## Table of formation energy, density and mean nearest-neighbour distance for crystals of three elements

In the following table, 17 crystals of three elements are compared by their formation energy, density and mean nearest-neighbour distance, as calculated with SOGGA11 in VASP 6.6.1.

| crystal | structure | formation energy (eV/atom) | density (g/cm³) | mean nearest-neighbour distance (Å) |
|---|---|---|---|---|
| BaAl2O4 | P6_322 | -2.7430 | 3.86 | 1.93 |
| ScGaN2 | P4/nmm | -0.8683 | 5.64 | 2.07 |
| CrSbO3 | R3c | -1.1078 | 5.91 | 2.00 |
| Sr2AuP | Heusler | -0.8290 | 5.94 | 3.32 |
| Ti3MoN4 | P-6m2 | -1.2080 | 6.29 | 2.13 |
| ScInN2 | P4/nmm | -0.7325 | 6.43 | 2.25 |
| Ba2AuP | Heusler | -0.8415 | 6.66 | 3.44 |
| V2SnC | P6_3/mmc | -0.5584 | 6.80 | 2.29 |
| In5Fe6Pb | Immm | 0.0205 | 8.01 | 2.71 |
| RuSbO3 | R3c | -0.4783 | 8.03 | 2.07 |
| VAl2Mo5 | P-4m2 | -0.2767 | 8.10 | 2.53 |
| Hf3SnO8 | P2 | -2.7398 | 8.73 | 2.06 |
| Al2RuMo5 | P-4m2 | -0.2520 | 8.82 | 2.52 |
| NiPdB | P4/mbm | -0.1062 | 9.02 | 2.16 |
| InFe2Pb | Imm2 | 0.0481 | 9.17 | 2.72 |
| InFe6Pb5 | Imm2 | 0.1113 | 10.17 | 2.74 |
| W3MoN4 | P-6m2 | -0.2404 | 14.49 | 2.17 |

Crystals with a higher density generally have a higher formation energy as well. The tendency does not hold for Hf3SnO8 and ScInN2: Hf3SnO8 has the higher density of the two, 8.73 g/cm³ against 6.43 g/cm³, but its formation energy, -2.7398 eV/atom, is lower than that of ScInN2, -0.7325 eV/atom.

Although the density of Hf3SnO8 (8.73 g/cm³) is close to that of Al2RuMo5 (8.82 g/cm³), the two crystals differ markedly in formation energy, with -2.7398 eV/atom and -0.2520 eV/atom. The highest density belongs to W3MoN4 (14.49 g/cm³), the lowest to BaAl2O4 (3.86 g/cm³).